# Point defects in crystals that contain silicon: calculated outward shift of the neighbours, density of states near the Fermi level and maximum shift of a host atom

For this part of the work we calculated the outward shift of the neighbours, density of states near the Fermi level and maximum shift of a host atom of 10 point defects in crystals that contain silicon, using r2SCAN+rVV10 as implemented in the unnamed plane-wave code, and the results are collected in the table below.

```
crystal	crystal structure	defect	mean outward shift of neighbours (Å)	DOS within 0.4 eV of the Fermi level (states/eV per atom)	max. shift of a host atom (Å)
Si2GeSnC2	P3m1	Ge vacancy (site 1 of 2), cell of 47 atoms	-0.44	0.09	0.482
Si3Ge4Sn	P3m1	Si vacancy (site 3 of 3), cell of 31 atoms	-0.14	0.16	0.378
NiPtSi2	Pmc2_1	Ni vacancy, cell of 31 atoms	-0.06	0.25	0.188
Ti2CoNi2Si4	P3m1	Ni-on-Co antisite, cell of 36 atoms	0.03	0.26	0.035
CaAl8Au4Si	P4mm	Au-on-Al antisite (site 1 of 4), cell of 28 atoms	0.08	0.27	0.099
YIr2Si2	I4/mmm	Y vacancy, cell of 24 atoms	0.00	0.31	0.048
Ti2MoSi6	C222	Mo vacancy, cell of 35 atoms	-0.04	0.33	0.121
Sc2AlSi2	P4/mbm	Si-on-Sc antisite, cell of 30 atoms	0.00	0.37	0.071
Zr2V2SiGe	P4mm	Ge-on-Zr antisite (5-fold site), cell of 24 atoms	0.03	0.53	0.195
Ti3Co3SiGe2	P-6	Ge vacancy (next to 3 Co and 6 Ti), cell of 26 atoms	-0.15	0.61	0.258
```

In most cases, the crystals whose maximum shift of a host atom is larger are those whose outward shift of the neighbours is smaller. The comparison between the Au-on-Al antisite in CaAl8Au4Si and the Y vacancy in YIr2Si2 runs the other way. Although the maximum shift of a host atom of the Au-on-Al antisite in CaAl8Au4Si is larger, at 0.099 Å against 0.048 Å, its outward shift of the neighbours is larger, at 0.08 Å against 0.00 Å. Another pair that departs from the tendency is the Ge-on-Zr antisite in Zr2V2SiGe and the Mo vacancy in Ti2MoSi6. Although the maximum shift of a host atom of the Ge-on-Zr antisite in Zr2V2SiGe is larger, at 0.195 Å compared with 0.121 Å, its outward shift of the neighbours is larger, with 0.03 Å against -0.04 Å for the Mo vacancy in Ti2MoSi6.